In the table below are the surface energy and work function of 6 films with (001) faces. These values were not taken from elsewhere but calculated by us with PBE in GPAW 26.7.0.

| crystal | crystal structure | film | surface energy (J/m²) | work function (eV) |
|---|---|---|---|---|
| BaNi2As2(001) | C2/m | 7.9 Å | 0.56 | 4.02 |
| Cu(001) | fcc | 7.2 Å | 1.45 | 4.53 |
| Li(001) | fcc | 8.6 Å | 0.48 | 3.08 |
| TaNbW2(001) | C2/c | 4.6 Å | 2.77 | 4.53 |
| Cd(001) | fcc | 9.0 Å | 0.49 | 4.07 |
| W(001) | bcc | 11.1 Å | 4.01 | 4.10 |

The table suggests that a larger work function goes, more often than not, with a higher surface energy. This tendency does not hold everywhere. Cu(001) has a larger work function than W(001) (4.53 eV against 4.10 eV), yet its surface energy of 1.45 J/m² is lower than the 4.01 J/m² of W(001).

The surface energy of Cd(001) and of W(001) differs clearly (0.49 J/m² and 4.01 J/m²) even though their work function is nearly identical (4.07 eV and 4.10 eV). The highest surface energy in the table belongs to W(001) (4.01 J/m²), and the lowest to Li(001) (0.48 J/m²).